**Results for boron vacancies: maximum gap near the Fermi level, maximum atomic spin moment and defect formation energy**

Below are the calculated maximum gap near the Fermi level, maximum atomic spin moment and defect formation energy of 14 boron vacancies. The calculations used PBEsol as implemented in Quantum ESPRESSO.

| crystal | crystal structure | defect | max. gap near the Fermi level (eV) | max. spin moment of an atom (μB) | defect formation energy (eV) |
|---|---|---|---|---|---|
| BN | Cmc2_1 | B vacancy, +1% biaxial strain in the (11-20) plane, cell of 31 atoms | 4.4 | 0.4 | 5.402 |
| Al2GaB3N6 | P31m | B vacancy, cell of 35 atoms | 3.5 | 0.3 | 6.534 |
| AlBN2 | P3m1 | B vacancy, −1.6% biaxial strain in the (0001) plane, cell of 35 atoms | 3.5 | 0.1 | 7.013 |
| Al3GaB2N6 | Cm | B vacancy (site 2 of 2), cell of 35 atoms | 3.5 | 0.2 | 7.059 |
| LiBO2 | P2_1/c | B vacancy, cell of 31 atoms | 3.3 | 0.3 | 9.186 |
| GaBO3 | R-3c | B vacancy, cell of 39 atoms | 3.1 | 0.7 | 10.638 |
| BAsO4 | I-4 | B vacancy, cell of 29 atoms | 2.8 | 0.6 | 11.254 |
| GaPbBO4 | Pnma | B vacancy, cell of 27 atoms | 2.7 | 0.7 | 10.444 |
| MgTiB2O6 | R-3 | B vacancy, cell of 39 atoms | 2.5 | 0.5 | 10.486 |
| Mg2VBO6 | R3 | B vacancy, cell of 39 atoms | 2.0 | 0.6 | 9.979 |
| AlGaB4N6 | Pm | B vacancy (site 3 of 4), cell of 23 atoms | 1.8 | 0.3 | 7.342 |
| Al2B3N5 | R3m | B vacancy (site 3 of 3), cell of 39 atoms | 1.7 | 0.2 | 6.999 |
| LaBN2 | P-1 | B vacancy (site 1 of 3), cell of 23 atoms | 1.3 | 0.2 | 5.614 |
| CsRbB2C14 | Imm2 | B vacancy, cell of 35 atoms | 1.0 | 0.3 | 6.811 |

No clear connection between maximum gap near the Fermi level and defect formation energy can be seen among these crystals. Of all the entries, the B vacancy in BN reaches the largest maximum gap near the Fermi level and the B vacancy in CsRbB2C14 the smallest, with 4.4 eV and 1.0 eV respectively. The defect energies are given for neutral defects, with atoms exchanged with the pure elements.